### Calculated volume per atom, formation energy, band gap and density of crystals of space group Cmcm that contain silver

The volume per atom, formation energy, band gap and density in this table belong to 10 crystals of space group Cmcm that contain silver and result from calculations with r2SCAN in the unnamed plane-wave code.

| crystal | volume per atom (Å³) | formation energy (eV/atom) | band gap (eV) | density (g/cm³) |
|---|---|---|---|---|
| Cu2AgSn | 15.700 | 0.0889 | 0.0 | 9.352 |
| MgZnAg | 17.783 | 0.0183 | 0.0 | 6.149 |
| MgZn3Ag2 | 16.110 | −0.0053 | 0.0 | 7.493 |
| TiAlAg2 | 16.589 | −0.0472 | 0.0 | 7.272 |
| TlAgTe | 28.771 | −0.2505 | 0.7 | 8.462 |
| AgCl | 20.414 | −0.6136 | 1.0 | 5.829 |
| TaAgS3 | 18.629 | −0.8214 | 0.0 | 6.864 |
| ThCuAgS3 | 21.272 | −1.1901 | 2.1 | 6.500 |
| Cs2InAgBr3Cl3 | 31.858 | −1.5630 | 0.6 | 4.350 |
| AgBF4 | 13.358 | −2.5070 | 3.7 | 4.033 |

As the formation energy rises, the band gap tends to fall. TlAgTe and TaAgS3 go against the tendency. The formation energy of TlAgTe is higher (−0.2505 eV/atom, compared with −0.8214 eV/atom), and still its band gap is larger: 0.7 eV compared with 0.0 eV. AgCl and Cs2InAgBr3Cl3 also break the trend: AgCl has the higher formation energy (−0.6136 eV/atom against −1.5630 eV/atom), yet its band gap is larger (1.0 eV against 0.6 eV).